What follows is a table of Fermi velocity and density for 9 crystals that contain phosphorus, computed with SIESTA 5.4.2 at the PBE level.

| crystal | structure | mean Fermi velocity (×10⁵ m/s) | density (g/cm³) |
|---|---|---|---|
| Co2PI | P-6m2 | 2.79 | 7.2 |
| HfMoP2 | Imm2 | 3.09 | 8.6 |
| GaInSbP | P3m1 | 3.43 | 4.9 |
| CdRuP2 | R3m | 3.48 | 5.3 |
| MgCuPCl | P4/mmm | 3.84 | 3.5 |
| SrPbP | P-6m2 | 6.53 | 5.9 |
| WP | WC type | 6.65 | 12.1 |
| InBP2 | R-3m | 9.20 | 4.8 |
| Ir2P | antifluorite | 9.54 | 15.8 |

The density ranges from 3.5 g/cm³ for MgCuPCl up to 15.8 g/cm³ for Ir2P. The densities do not follow the Fermi velocities in any clear way across this set. SrPbP and WP have nearly the same Fermi velocity, 6.53 ×10⁵ m/s and 6.65 ×10⁵ m/s, but clearly different densities, 5.9 g/cm³ and 12.1 g/cm³.